**Crystals of space group P-62m: lattice parameter a, band gap and density**

We calculated the lattice parameter a, band gap and density for 6 crystals of space group P-62m with optB88-vdW in CP2K 2026.2, and the results are listed below. You do not need a calculation for the mean atomic mass: it comes straight from the formula.

```
crystal       a (Å)  band gap (eV)  mean atomic mass (u)  density (g/cm³)
Al2GaB3As3N3   5.68           0.74                  35.2              3.6
AlGa2B3As3N3   5.71           0.73                  38.8              3.9
KSe            8.88           0.54                  59.0              2.8
LiYSi          7.02           0.00                  41.3              3.4
NiPdAs         6.28           0.00                  80.0              9.2
V6As5P         5.75           0.00                  59.3              6.4
```

There is a tendency here: a higher mean atomic mass usually goes along with a smaller band gap. Here is one case that does not fit: the mean atomic mass is 59.0 u for KSe and 41.3 u for LiYSi, while the band gap is 0.54 eV for KSe and 0.00 eV for LiYSi, so KSe has the larger band gap of the two. KSe and V6As5P have nearly the same mean atomic mass (59.0 u and 59.3 u), but clearly different values of the band gap: 0.54 eV and 0.00 eV.